**C-axis product of resistivity and mean free path and mean nearest-neighbour distance of crystals of space group P-3m1**

VASP calculations at the PBE level gave the c-axis product of resistivity and mean free path and mean nearest-neighbour distance of the 10 crystals of space group P-3m1 listed here.

```
crystal   c-axis product of resistivity and mean free path (×10⁻¹⁶ Ω m²)  mean nearest-neighbour distance (Å)
Ti2CrCN2                                                          14.597                               2.1088
Zr2CrCN2                                                          14.450                               2.2225
Zr2NbCN2                                                          11.808                               2.2726
HfTaC2                                                            14.184                               2.3055
Al2FeCo3                                                          24.638                               2.4487
Ga3Ni2                                                            18.456                               2.4543
NiPd                                                               7.317                               2.5353
Ga3Pt2                                                            27.432                               2.5573
NbAl2Ru3                                                          17.552                               2.6213
MgCd2Ag3                                                          10.368                               2.8961
```

Across these entries, c-axis product of resistivity and mean free path and mean nearest-neighbour distance vary without a clear connection.